The formation energy and linear thermal expansion coefficient at 300 K of 14 crystals of space group I-42d were computed at the PBEsol level with VASP. The table below collects the results.

<table>
<tr><th>crystal</th><th>formation energy (eV/atom)</th><th>linear thermal expansion at 300 K (×10⁻⁶/K)</th></tr>
<tr><td>MgGeP2</td><td>-0.29</td><td>2.98</td></tr>
<tr><td>ScInN2</td><td>-0.86</td><td>3.12</td></tr>
<tr><td>InBN2</td><td>-0.40</td><td>3.62</td></tr>
<tr><td>ZnSnP2</td><td>-0.18</td><td>5.17</td></tr>
<tr><td>ZnGeP2</td><td>-0.21</td><td>5.32</td></tr>
<tr><td>CdGeAs2</td><td>-0.05</td><td>5.34</td></tr>
<tr><td>ZnGeAs2</td><td>-0.13</td><td>6.13</td></tr>
<tr><td>AlCuSe2</td><td>-0.61</td><td>6.41</td></tr>
<tr><td>NaPN2</td><td>-0.78</td><td>7.01</td></tr>
<tr><td>TlCuSe2</td><td>-0.21</td><td>7.29</td></tr>
<tr><td>GaCuS2</td><td>-0.62</td><td>7.45</td></tr>
<tr><td>CuBTe2</td><td>0.15</td><td>7.84</td></tr>
<tr><td>LiGaSe2</td><td>-0.88</td><td>9.83</td></tr>
<tr><td>GeS2</td><td>-0.34</td><td>13.24</td></tr>
</table>

- At 13.24 ×10⁻⁶/K, GeS2 showed the largest linear thermal expansion coefficient at 300 K of the table. MgGeP2 showed the smallest linear thermal expansion coefficient at 300 K, at 2.98 ×10⁻⁶/K.
- The formation energy showed no clear dependence on linear thermal expansion coefficient at 300 K across the table.
- Averaged over the 3 crystals that contain nitrogen, the linear thermal expansion coefficient at 300 K was 4.58 ×10⁻⁶/K. For the remaining crystals the mean was 7.00 ×10⁻⁶/K.